This table holds calculated maximum zone-centre phonon frequency without LO shift, mean nearest-neighbour distance and formation energy for 7 crystals of space group C2/m. The method was MACE-MPA-0+D3(BJ), and the program was MACE 0.3.16. Mean atomic masses come from the formulas, not from the calculations.

| crystal | max. phonon at Γ, no LO shift (cm⁻¹) | mean atomic mass (u) | mean nearest-neighbour distance (Å) | formation energy (eV/atom) |
|---|---|---|---|---|
| InCuBr4 | 197.45 | 83.0 | 2.6720 | −0.86 |
| MgCdCl4 | 286.10 | 46.4 | 2.5378 | −1.69 |
| AlCuBr4 | 333.84 | 68.4 | 2.5181 | −1.01 |
| Mg3Zn2Hg3S8 | 378.04 | 66.4 | 2.4110 | −0.79 |
| LaSc4InN6 | 609.32 | 43.1 | 2.2094 | −1.55 |
| TaPb2BiO6 | 715.02 | 90.0 | 2.1474 | −1.95 |
| Ca2TiPtO6 | 731.54 | 41.9 | 2.0616 | −2.56 |

InCuBr4 has the largest mean nearest-neighbour distance in the table, 2.6720 Å. The smallest belongs to Ca2TiPtO6, with 2.0616 Å. The two orders, by maximum zone-centre phonon frequency without LO shift and by mean nearest-neighbour distance, are mirror images of each other.